Below are 7 crystals that contain aluminium. For each, the elastic constant C12, minimum direct gap and shear modulus are given. The values come from WC calculations in SIESTA.

```
crystal   structure  C12 (GPa)  minimum direct gap (eV)  shear modulus (GPa)
AlInSbP       P-4m2         27                    0.169                 29.3
AlGa2Sb3      I-4m2         21                    0.352                 30.6
InAlSb2       I-42d         38                    0.584                 25.1
AlGa2As3      I-4m2         27                    0.826                 41.2
Al2AsP          R3m         49                    2.172                 42.1
ScAlO3          R-3        171                    4.578                100.3
AlF3      ReO3 type         60                    8.290                 81.5
```

- The minimum direct gap ranges from 0.169 eV for AlInSbP to 8.290 eV for AlF3.
- As a rule, the shear modulus is higher where the minimum direct gap is larger. The rule is not strict.
- Compare InAlSb2 and AlInSbP. The minimum direct gap of InAlSb2 is larger: 0.584 eV against 0.169 eV. But its shear modulus is lower: 25.1 GPa against 29.3 GPa.
- For the 3 crystals that contain antimony, the minimum direct gap averages 0.368 eV. The remaining crystals average 3.966 eV.